All values in the table were calculated with PBE using the unnamed code. They cover the defect formation energy and maximum shift of a host atom of 15 point defects in crystals that contain oxygen.

| crystal | crystal structure | defect | defect formation energy (eV) | max. shift of a host atom (Å) |
|---|---|---|---|---|
| TiO2 | Pnnm | Ti vacancy, +1.5% biaxial strain in the (100) plane, cell of 47 atoms | 14.140 | 0.31 |
| RbBe2BO3F2 | R32 | B vacancy, cell of 35 atoms | 11.440 | 0.12 |
| ZrSO | P4/nmm | Zr vacancy, cell of 47 atoms | 9.732 | 0.59 |
| SrTiO3 | I4/mcm | Sr vacancy, cell of 39 atoms | 8.312 | 0.23 |
| SiO2 | rutile | H interstitial, cell of 49 atoms | 5.176 | 0.18 |
| Ga3InCd2O8 | R-3m | In interstitial, cell of 29 atoms | 4.984 | 1.85 |
| Ba3HfPb2O9 | P4/mmm | Hf-on-Ba antisite (site 2 of 2), cell of 30 atoms | 3.854 | 0.53 |
| Zn5CoO6 | Cm | O vacancy (site 2 of 6), cell of 35 atoms | 3.540 | 0.31 |
| GaBiO3 | R3c | Bi-on-Ga antisite, cell of 30 atoms | 3.317 | 0.34 |
| ZnRh2O4 | spinel | Rh-on-Zn antisite, cell of 56 atoms | 3.274 | 0.08 |
| Zn2SnO4 | spinel | O vacancy, cell of 27 atoms | 2.406 | 0.20 |
| Bi2Se2O | – | Se vacancy (1-fold site), sheet, cell of 19 atoms | 1.520 | 1.21 |
| Al2O3 | C2/m | F interstitial, cell of 31 atoms | 1.122 | 0.49 |
| Mn2NiO3 | P-3m1 | Mn vacancy, cell of 47 atoms | 0.330 | 0.36 |
| K2RuMoO6 | P4/mmm | H interstitial, cell of 31 atoms | -0.091 | 0.14 |

In the table, the H interstitial in K2RuMoO6 has the lowest defect formation energy, -0.091 eV, and the Ti vacancy in TiO2 the highest, 14.140 eV. The maximum shift of a host atom does not follow the defect formation energy in any clear way.

Neutral defects only. The reference for exchanged atoms is the pure elements.